**Density, volume per atom and formation energy across crystals that contain silicon**

What follows is a table of 10 crystals that contain silicon. The density, volume per atom and formation energy in it were calculated at the PET-MAD-S 1.6 level with UPET.

\begin{tabular}{lrrr}
\hline
crystal & density (g/cm³) & volume per atom (Å³) & formation energy (eV/atom) \\
\hline
BaSi2 (Pnma) & 3.645 & 29.384 & -0.4695 \\
SiSn (P6\_3mc) & 4.448 & 27.401 & 0.1664 \\
SiGe4Sn3 (P3m1) & 5.174 & 27.070 & 0.0748 \\
Ba2Si3Ge (Imm2) & 4.532 & 26.354 & -0.4484 \\
Si2Ge (I4\_1/amd) & 3.403 & 20.952 & 0.0020 \\
HfSi2 (fluorite) & 6.344 & 20.475 & 0.2702 \\
ZrHfSi2 (Pmc2\_1) & 7.814 & 17.313 & -0.9219 \\
TaNbSi2 (Cmmm) & 8.658 & 15.825 & -0.2588 \\
PdPtSiGe (P2\_1/m) & 10.654 & 15.673 & -0.5245 \\
NbSiC2 (Pm) & 4.909 & 12.264 & -0.0434 \\
\hline
\end{tabular}

The highest density in the table belongs to PdPtSiGe (10.654 g/cm³). The lowest belongs to Si2Ge (3.403 g/cm³). As a rough rule, crystals with a higher density here tend to have a smaller volume per atom, though not in every case. ZrHfSi2 and NbSiC2 go against the trend. The density is higher for ZrHfSi2 (7.814 g/cm³ versus 4.909 g/cm³), but the volume per atom of ZrHfSi2 (17.313 Å³) is larger than that of NbSiC2 (12.264 Å³). The atoms of ZrHfSi2 take up more room than those of NbSiC2, yet ZrHfSi2 is the denser of the two. The reason is that its atoms are heavier on average: 81.47 u against 36.25 u. A further case is SiSn against Si2Ge. With 4.448 g/cm³ against 3.403 g/cm³, SiSn has the higher density, but its volume per atom is larger: 27.401 Å³ against 20.952 Å³. Why is SiSn denser than Si2Ge when its volume per atom is larger? Its atoms are heavier, 73.40 u on average against 42.93 u, and that more than makes up for the extra volume.